The table collects calculated band gaps for 10 crystals of three elements. The method was r2SCAN+SOC, and the unnamed program. Note the difference in kind: the mean atomic mass comes from the formula, not from the calculations.

| crystal | structure | band gap (eV) | mean atomic mass (u) |
|---|---|---|---|
| Ca3SnH2 | Cmcm | 0.40 | 40.16 |
| YNiC2 | Amm2 | 0.00 | 42.91 |
| SnClF | Pnma | 3.65 | 57.72 |
| CuInS2 | chalcopyrite | 0.45 | 60.62 |
| CaPd2Ge2 | I4/mmm | 0.00 | 79.64 |
| PbClF | P4/nmm | 3.58 | 87.22 |
| Tl3AsS4 | Pnma | 1.69 | 102.04 |
| YbMn2Sb2 | P-3m1 | 0.00 | 105.29 |
| CsSnI3 | P4/mbm | 0.07 | 126.46 |
| CsSnI3 | cubic perovskite | 0.06 | 126.46 |

Knowing the mean atomic mass of a crystal in this table tells us little about its band gap.